# Work function and density of states near the Fermi level across films that contain tantalum

Below you'll find work function and density of states near the Fermi level for 10 films that contain tantalum. These are calculated values. I used VASP 6.6.1 with PBEsol. Before these runs, the structures were relaxed with a different method, PBE.

```
crystal         crystal structure                     film  work function (eV)  DOS within 0.2 eV of the Fermi level (states/eV per atom)
TiTaN2(10-10)               P-3m1                   12.7 Å                 4.2                                                       0.60
TaMo(010)                    Cmmm                    7.0 Å                 4.8                                                       1.02
TaWSi4(100)                  Cmmm                    4.6 Å                 4.5                                                       0.87
TaAl(11-20)                  R-3m                    8.8 Å                 3.8                                                       0.76
TaW(010)                     Cmmm                    4.6 Å                 4.8                                                       1.29
HfTa2V2C5(010)               Imm2                    8.8 Å                 3.9                                                       0.43
TaVC2(110)                 P4/mmm                   10.9 Å                 4.0                                                       0.55
TaC(001)                        –  13 Å, Ta at the surface                 3.8                                                       0.28
TaW2(010)                    Fmmm                   11.5 Å                 4.9                                                       0.67
Ta2AsP(010)                  Imm2                    5.1 Å                 4.6                                                       0.82
```

The 3 crystals that contain carbon have a mean work function of 3.9 eV. The others average 4.5 eV. Crystals with a higher density of states near the Fermi level mostly have a larger work function as well. It's a tendency, not a rule. Compare TaWSi4(100) with TaW2(010). TaWSi4(100) has a higher density of states near the Fermi level (0.87 states/eV per atom against 0.67 states/eV per atom). Its work function, though, is smaller: 4.5 eV against 4.9 eV.